## Data for crystals with the Heusler structure: bulk modulus, elastic constant C44, lattice parameter a and net spin moment per atom

Calculations with r2SCAN in the unnamed plane-wave code were performed for 8 crystals with the Heusler structure, and the resulting bulk modulus, elastic constant C44, lattice parameter a and net spin moment per atom are collected in the table below.

```json
[
  {"crystal": "FeCo2Pb", "bulk modulus (GPa)": 159.98, "C44 (GPa)": 73, "a (Å)": 6.075, "net moment per atom (μB)": 1.5},
  {"crystal": "MnCo2Sb", "bulk modulus (GPa)": 180.79, "C44 (GPa)": 114, "a (Å)": 5.974, "net moment per atom (μB)": 1.5},
  {"crystal": "FeCo2Ge", "bulk modulus (GPa)": 211.11, "C44 (GPa)": 136, "a (Å)": 5.703, "net moment per atom (μB)": 1.5},
  {"crystal": "ZnFeCo2", "bulk modulus (GPa)": 179.66, "C44 (GPa)": 149, "a (Å)": 5.669, "net moment per atom (μB)": 1.4},
  {"crystal": "MnCo2Si", "bulk modulus (GPa)": 236.85, "C44 (GPa)": 167, "a (Å)": 5.584, "net moment per atom (μB)": 1.2},
  {"crystal": "MnNi2Sb", "bulk modulus (GPa)": 148.53, "C44 (GPa)": 78, "a (Å)": 6.029, "net moment per atom (μB)": 1.1},
  {"crystal": "CrGaCo2", "bulk modulus (GPa)": 215.25, "C44 (GPa)": 161, "a (Å)": 5.674, "net moment per atom (μB)": 0.8},
  {"crystal": "Ti2VPt", "bulk modulus (GPa)": 163.02, "C44 (GPa)": 70, "a (Å)": 6.241, "net moment per atom (μB)": 0.2}
]
```

The lattice parameter a ranges from 5.584 Å for MnCo2Si to 6.241 Å for Ti2VPt. As a rule, the crystals with the higher elastic constant C44 are those with the smaller lattice parameter a. CrGaCo2 and ZnFeCo2 run against this tendency. Although CrGaCo2 has the higher elastic constant C44 (161 GPa, compared with 149 GPa for ZnFeCo2), its lattice parameter a of 5.674 Å is larger than the 5.669 Å of ZnFeCo2.